For 8 films that contain silicon, the table reports mean nearest-neighbour distance, work function, surface energy and density of states near the Fermi level. All entries come from PBEsol calculations run in Quantum ESPRESSO.

| crystal | crystal structure | film | mean nearest-neighbour distance (Å) | work function (eV) | surface energy (J/m²) | DOS within 0.2 eV of the Fermi level (states/eV per atom) |
|---|---|---|---|---|---|---|
| ScVSi2(010) | Pmc2_1 | 5.0 Å | 2.47 | 3.783 | 2.0 | 1.31 |
| ScVSi2Ge2(010) | Amm2 | 7.3 Å | 2.52 | 4.473 | 1.6 | 0.79 |
| Ta2WSi6(001) | C222 | 6.5 Å | 2.56 | 4.131 | 2.5 | 0.78 |
| TiIrSi2(010) | P2_1/m | 6.0 Å | 2.41 | 4.715 | 1.7 | 0.70 |
| Ni2SiGe(010) | P2_1/m | 3.4 Å | 2.24 | 4.597 | 1.7 | 0.61 |
| MnSi(001) | P2_13 | 6.7 Å | 2.32 | 4.391 | 2.5 | 0.60 |
| CoNiSi2(110) | P4/mmm | 11.8 Å | 2.34 | 4.849 | 1.0 | 0.57 |
| PdPtSi(010) | Amm2 | 9.3 Å | 2.42 | 4.884 | 2.1 | 0.27 |

Values of density of states near the Fermi level range from 0.27 states/eV per atom for PdPtSi(010) up to 1.31 states/eV per atom for ScVSi2(010). Crystals with a higher density of states near the Fermi level mostly have a smaller work function, though there are exceptions. For TiIrSi2(010) (density of states near the Fermi level 0.70 states/eV per atom, work function 4.715 eV) and MnSi(001) (density of states near the Fermi level 0.60 states/eV per atom, work function 4.391 eV), the tendency fails: the higher density of states near the Fermi level belongs to TiIrSi2(010), yet its work function is larger.